All 16 sheets that contain sulfur in the table were calculated in CP2K 2026.2 with rev-vdW-DF2, and the ionisation energy and electron affinity given are the resulting values. Structures were not relaxed in these runs but taken from a prior relaxation with PBE+D3(BJ).

```
crystal              form  ionisation energy (eV)  electron affinity (eV)
ZrHfS4           2 layers                    6.57                   5.515
ZrSnS4       single layer                    6.75                   6.551
Hf3TiS8      single layer                    6.41                   5.771
ZrHf2Ti2S10  single layer                    6.39                   5.779
ZrHf3S8          2 layers                    6.56                   5.450
PtS2             5 layers                    5.32                   5.014
MoS2             3 layers                    5.47                   4.492
PtSnSe2S2    single layer                    5.56                   4.804
In3Se2S      single layer                    6.16                   4.555
Hf2TiS6      single layer                    6.35                   5.760
WS2              4 layers                    5.21                   4.192
NbReWS6      single layer                    5.93                   4.516
PtSeS            2 layers                    5.22                   4.745
NbReMo2S8    single layer                    5.61                   4.489
Hf3Se2S4         2 layers                    6.09                   5.279
HfS2             2 layers                    6.54                   5.345
```

On the whole, crystals with a higher ionisation energy also have a larger electron affinity, though the trend is not strict. This does not hold for NbReWS6 and PtS2. The ionisation energy of NbReWS6 is higher (5.93 eV against 5.32 eV), but its electron affinity of 4.516 eV is smaller than the 5.014 eV of PtS2. Of the crystals in the table, 4 contain zirconium. Their mean electron affinity is 5.824 eV, while that of the others is 4.913 eV.